### Calculated work function, surface energy and mean nearest-neighbour distance for films with (001) faces

VASP 6.6.1 was used with r2SCAN for all entries. The table holds work function, surface energy and mean nearest-neighbour distance. It covers 11 films with (001) faces.

| crystal | crystal structure | film | work function (eV) | surface energy (J/m²) | mean nearest-neighbour distance (Å) |
|---|---|---|---|---|---|
| CoSi(001) | P2_13 | 8.8 Å | 4.55 | 2.10 | 2.290 |
| TiCu2(001) | Cmcm | 6.5 Å | 4.49 | 1.78 | 2.556 |
| TaC(001) | rock salt | 8.9 Å | 3.46 | 1.67 | 2.131 |
| Ti2NbN3(001) | I4/mmm | 6.4 Å | 2.97 | 1.56 | 2.090 |
| BeAu(001) | P2_13 | 9.3 Å | 4.74 | 1.16 | 2.382 |
| Al(001) | fcc | 22.1 Å | 4.36 | 1.15 | 2.811 |
| PtGe2(001) | Pnnm | 5.8 Å | 4.67 | 1.04 | 2.426 |
| La(001) | fcc | 20.6 Å | 2.71 | 0.74 | 3.647 |
| MgZn2(001) | C2/c | 9.6 Å | 3.82 | 0.52 | 2.732 |
| Sn(001) | I4_1/amd | 11.1 Å | 4.19 | 0.50 | 2.966 |
| Sr(001) | bcc | 16.3 Å | 2.52 | 0.38 | 4.173 |

The mean nearest-neighbour distance tends to go against the surface energy. Crystals whose surface energy is higher mostly have a mean nearest-neighbour distance that is smaller. An exception is CoSi(001) compared with Ti2NbN3(001). Its surface energy is higher: 2.10 J/m² versus 1.56 J/m². Its mean nearest-neighbour distance is larger: 2.290 Å versus 2.090 Å. Sr(001) has the largest mean nearest-neighbour distance in the table, at 4.173 Å. Ti2NbN3(001) has the smallest, at 2.090 Å.